We calculate the formation energy, Debye temperature and shear modulus of 14 crystals that contain tellurium with PBE+D3(BJ), running CP2K 2026.2, and collect the results in this table.

```
crystal       structure  formation energy (eV/atom)  elastic Debye temperature (K)  shear modulus (GPa)
Bi2TeO2          I4/mmm                       -0.95                            249                39.45
Zn4Te3Se          P-43m                       -0.44                            229                23.72
In2Te5             I4/m                       -0.29                            168                16.49
InTlTe5             I-4                       -0.19                            154                15.27
K2AlInTe4         I-42m                       -0.76                            182                14.47
Tl2Te5             I4/m                       -0.09                            141                14.01
Cd4TeSeS2            Pm                       -0.53                            175                13.37
LiAgTe     half-Heusler                       -0.52                            178                13.23
Cd6Te4SeS            P3                       -0.52                            162                13.22
Cd4TeSe3          P-43m                       -0.49                            164                12.87
Cd4Te3Se          P-43m                       -0.39                            152                12.08
Cd4TeSe2S          P3m1                       -0.51                            153                10.68
Cs5KTe2H2        I4/mmm                       -0.72                            153                10.21
CdHgTeS           P-4m2                       -0.38                            134                10.00
```

- The shear modulus and the Debye temperature tend to rise together: a higher shear modulus usually comes with a higher Debye temperature.
- InTlTe5 and LiAgTe run against this tendency: InTlTe5 has the higher shear modulus (15.27 GPa against 13.23 GPa), yet its Debye temperature is lower (154 K against 178 K).
- At 249 K, the Debye temperature of Bi2TeO2 is the highest in the table. CdHgTeS sits at the other end with 134 K.